The effective hole mass, net spin moment per atom and effective electron mass listed here for 6 crystals that contain chromium are calculated values (r2SCAN, the unnamed code).

\begin{tabular}{lrrrr}
\hline
crystal & structure & hole mass (mₑ) & net moment per atom (μB) & electron mass (mₑ) \\
\hline
CrBiO3 & R32 & 0.984 & 0.60 & 1.295 \\
ZnCr2S4 & spinel & 1.973 & 0.86 & 0.311 \\
Na3CrI6 & P-31c & 0.846 & 0.30 & 6.172 \\
Rb3Cr2Cl9 & P6\_3/mmc & 4.941 & 0.43 & 2.277 \\
MnCr2S4 & spinel & 1.011 & 1.57 & 0.581 \\
Cr2CdS4 & spinel & 4.415 & 0.86 & 0.298 \\
\hline
\end{tabular}

The net spin moment per atom is largest for MnCr2S4 (1.57 μB) and smallest for Na3CrI6 (0.30 μB). Crystals with a larger effective electron mass tend to have a smaller net spin moment per atom. Not every pair fits. Although the effective electron mass of MnCr2S4 is larger than that of Cr2CdS4 (0.581 mₑ, 0.298 mₑ), its net spin moment per atom, 1.57 μB, is larger than the 0.86 μB of Cr2CdS4. Averaged over the 3 crystals that contain sulfur, the net spin moment per atom is 1.10 μB, against 0.44 μB for the rest.